Crystals that contain silver and their computed formation energy, band gap and mean nearest-neighbour distance

The table below lists formation energy, band gap and mean nearest-neighbour distance for 8 crystals that contain silver, all calculated with r2SCAN+D3(BJ)+SOC in the unnamed code.

| crystal | structure | formation energy (eV/atom) | band gap (eV) | mean nearest-neighbour distance (Å) |
|---|---|---|---|---|
| Cs2InAgCl6 | Fm-3m | −1.7381 | 1.56 | 2.78 |
| AgBr | rock salt | −0.5674 | 1.21 | 2.87 |
| Cs2InAgF6 | Fm-3m | −2.6590 | 2.68 | 2.34 |
| AgBr | CsCl type | −0.3996 | 0.56 | 3.06 |
| Cs2InAgBr6 | Fm-3m | −1.5432 | 0.70 | 2.94 |
| AgBr | zinc blende | −0.5024 | 1.45 | 2.68 |
| Al7Ag | Cmmm | 0.0264 | 0.00 | 2.78 |
| Cs2InAgI6 | Fm-3m | −1.2515 | 0.00 | 3.19 |

At one end of the mean nearest-neighbour distance range we find Cs2InAgI6 with 3.19 Å, and at the other end Cs2InAgF6 with 2.34 Å. There is a clear tendency in the table for a larger band gap to come with a smaller mean nearest-neighbour distance. The tendency does not hold for Cs2InAgBr6 and Al7Ag. The band gap is 0.70 eV for Cs2InAgBr6 and 0.00 eV for Al7Ag, while the mean nearest-neighbour distance is 2.94 Å and 2.78 Å respectively, so the mean nearest-neighbour distance of Cs2InAgBr6 is larger.